**Crystals of space group P6/mmm: volume per atom and density**

The table below lists volume per atom and density for 18 crystals of space group P6/mmm. These are calculated values, obtained with AM05 using VASP 6.6.1.

\begin{tabular}{lrr}
\hline
crystal & volume per atom (Å³) & density (g/cm³) \\
\hline
Hg & 25.07 & 13.3 \\
LaAu2 & 23.11 & 12.8 \\
LaGa2 & 23.08 & 6.7 \\
Zr & 22.26 & 6.8 \\
ThAg2 & 21.99 & 11.3 \\
ThAu2 & 21.83 & 15.9 \\
Hf & 21.31 & 13.9 \\
YGa2 & 20.18 & 6.3 \\
LaPt5 & 18.15 & 17.0 \\
MoGe & 17.68 & 7.9 \\
YPt5 & 17.61 & 16.7 \\
LaIr3Ge2 & 17.40 & 13.7 \\
W & 16.02 & 19.1 \\
YCu5 & 14.34 & 7.9 \\
FeGe & 13.71 & 7.8 \\
NiGe & 13.71 & 8.0 \\
LaCo5 & 13.70 & 8.8 \\
MnB2 & 7.39 & 5.7 \\
\hline
\end{tabular}

- Of all the entries, Hg comes out with the largest volume per atom (25.07 Å³) and MnB2 with the smallest (7.39 Å³).
- I could not see any consistent connection between the densities and the volumes per atom in this set.
- For reference, the density follows from two numbers: the mean atomic mass in u and the volume per atom in Å³. Divide the first by the second and multiply by 1.6605, and you have the density in g/cm³.